For this table we took 18 crystals of space group I4/mmm and ran r2SCAN calculations in GPAW to get their volume per atom and density of states near the Fermi level. The mean atomic mass in the table was not a calculated result. It followed directly from the formula.

| crystal | volume per atom (Å³) | DOS within 0.2 eV of the Fermi level (states/eV per atom) | mean atomic mass (u) |
|---|---|---|---|
| La | 37.4 | 2.07 | 138.91 |
| KC2 | 22.3 | 1.30 | 21.04 |
| Hf2Cd | 21.6 | 0.55 | 156.46 |
| LaRu2P2 | 17.8 | 0.52 | 80.60 |
| NbAs2 | 16.7 | 0.45 | 80.92 |
| SrIn2Si2 | 24.4 | 0.38 | 74.69 |
| SrCd2Ge2 | 23.8 | 0.37 | 91.54 |
| Zr2TaN3 | 11.5 | 0.35 | 67.57 |
| BaRu2As2 | 21.6 | 0.35 | 97.86 |
| LaPt2B2C | 13.5 | 0.34 | 93.78 |
| TlCu2Te2 | 24.9 | 0.34 | 117.33 |
| NbGe2 | 16.2 | 0.29 | 79.39 |
| Co2PtSi6 | 13.6 | 0.26 | 53.50 |
| BaAl4 | 23.7 | 0.24 | 49.05 |
| BeCu2S2 | 14.6 | 0.24 | 40.04 |
| ZrH2 | 9.1 | 0.20 | 31.08 |
| HfH2 | 8.7 | 0.17 | 60.17 |
| Ag2PdH4 | 10.7 | 0.03 | 46.60 |

Looking down the density of states near the Fermi level column, La came out on top with 2.07 states/eV per atom, while Ag2PdH4 was at the other end with 0.03 states/eV per atom. When we lined up volume per atom against density of states near the Fermi level, the crystals with a larger volume per atom mostly had a higher density of states near the Fermi level too, though not in every case.

An exception we marked was TlCu2Te2. Its volume per atom of 24.9 Å³ was larger than the 17.8 Å³ of LaRu2P2, but its density of states near the Fermi level of 0.34 states/eV per atom came out lower than the 0.52 states/eV per atom of LaRu2P2. When we split the table, the 3 crystals that contain lanthanum averaged a density of states near the Fermi level of 0.98 states/eV per atom and the rest one of 0.37 states/eV per atom.